For 15 crystals of space group P4mm I computed the maximum zone-centre phonon frequency without LO shift, minimum optical phonon frequency and mean nearest-neighbour distance using SevenNet-l3i5 as implemented in SevenNet. The values are collected below. Mean atomic masses follow from the formulas and are given here only for comparison.

| crystal | mean atomic mass (u) | max. phonon at Γ, no LO shift (cm⁻¹) | min. optical phonon at Γ (cm⁻¹) | mean nearest-neighbour distance (Å) |
|---|---|---|---|---|
| TaNb2AsO10 | 43.0 | 992.6 | -198.7 | 1.859 |
| TaNb2VO10 | 41.3 | 972.6 | -192.6 | 1.882 |
| Ba2VAsN4 | 57.1 | 759.7 | -263.5 | 2.129 |
| Sr2HfTiO6 | 49.8 | 752.9 | -192.1 | 2.103 |
| BaCaZr2O6 | 45.6 | 746.9 | -66.2 | 2.183 |
| Ba2VPN4 | 51.6 | 738.2 | -510.8 | 2.068 |
| Hf5Nb3C8 | 79.2 | 658.5 | 58.9 | 2.266 |
| SrZrNi4Si4 | 52.6 | 405.0 | 85.1 | 2.423 |
| CoPd3Si4 | 61.3 | 402.9 | 68.2 | 2.407 |
| Zr2V2SiGe | 64.2 | 328.2 | 107.9 | 2.635 |
| Ti2Ga2GeSn | 71.1 | 292.9 | 76.4 | 2.612 |
| Mn3GaCo3Pb | 77.3 | 276.1 | 92.1 | 2.487 |
| VFeCu2Sb2 | 79.6 | 244.1 | 70.6 | 2.652 |
| Cu8Sb3As | 79.0 | 194.3 | 25.4 | 2.582 |
| MnCdFePb | 107.6 | 164.8 | 65.6 | 2.838 |

As a rule, a higher maximum zone-centre phonon frequency without LO shift goes with a smaller mean nearest-neighbour distance in this table. An exception I find is Ba2VAsN4, whose maximum zone-centre phonon frequency without LO shift (759.7 cm⁻¹) is higher than that of Ba2VPN4 (738.2 cm⁻¹) while its mean nearest-neighbour distance (2.129 Å) is larger than that of Ba2VPN4 (2.068 Å). MnCdFePb has the largest mean nearest-neighbour distance in the table, 2.838 Å, and TaNb2AsO10 the smallest, 1.859 Å. I list imaginary phonon frequencies as negative numbers in the table. Where one appears, the structure is not stable in the form given here. Keep in mind that calculations of this kind do not establish that the crystals can be made. Some exist only on paper.